Below are Debye temperature and volume per atom for 7 crystals that contain silicon. All values come from PET-OMat-S calculations run in UPET.

| crystal | structure | elastic Debye temperature (K) | volume per atom (Å³) |
|---|---|---|---|
| CrFe4SiB2 | I4/mcm | 636 | 9.771 |
| Si3GeC2 | P6_3mc | 554 | 13.157 |
| CoNi4Si10 | R-3m | 432 | 13.159 |
| CoNi3RuSi10 | Imm2 | 422 | 13.549 |
| CoPtRuSi6 | P-3m1 | 329 | 14.771 |
| SiSn2 | P3m1 | 249 | 30.816 |
| SiSn2Pb | R3m | 192 | 33.954 |

No crystal in the table exceeds the Debye temperature of CrFe4SiB2, 636 K, and none falls below that of SiSn2Pb, 192 K. Sorting the table by Debye temperature and by volume per atom gives two sequences of crystals that are exact mirror images.